Calculations with LDA in Elk 10.4.9 supply the densities of states near the Fermi level of the 11 crystals that contain titanium gathered in the following table. The crystal structures had been relaxed with r2SCAN before these calculations. Mean atomic masses are taken from the formula rather than from the calculations.

| crystal | DOS within 0.2 eV of the Fermi level (states/eV per atom) | mean atomic mass (u) |
|---|---|---|
| ZrTiN2 (P-6m2) | 0.29 | 41.8 |
| TiSe2 (rutile) | 0.21 | 68.6 |
| TiPtSiGe (Pmc2_1) | 0.59 | 85.9 |
| ZrTiS4 (R-3m) | 0.45 | 44.6 |
| ZrTiN2 (R-3m) | 0.40 | 41.8 |
| TiAlCuIr (F-43m) | 0.84 | 82.7 |
| TiAl2Pt (P4/mmm) | 0.38 | 74.2 |
| TiO (P-62m) | 0.18 | 31.9 |
| TiTaC2 (C2/m) | 0.30 | 63.2 |
| TiWC (P3m1) | 0.37 | 81.2 |
| TiSb (rock salt) | 1.09 | 84.8 |

Crystals with a higher mean atomic mass mostly have a higher density of states near the Fermi level as well. An exception appears with TiSe2 and ZrTiN2 (R-3m). Although TiSe2 has the higher mean atomic mass (68.6 u against 41.8 u), its density of states near the Fermi level of 0.21 states/eV per atom is lower than the 0.40 states/eV per atom of ZrTiN2 (R-3m).

At the top of the range in density of states near the Fermi level stands TiSb with 1.09 states/eV per atom, while TiO, with 0.18 states/eV per atom, sits at the bottom. For TiAlCuIr and TiWC, the mean atomic mass is close (82.7 u and 81.2 u), whereas the density of states near the Fermi level is not (0.84 states/eV per atom and 0.37 states/eV per atom).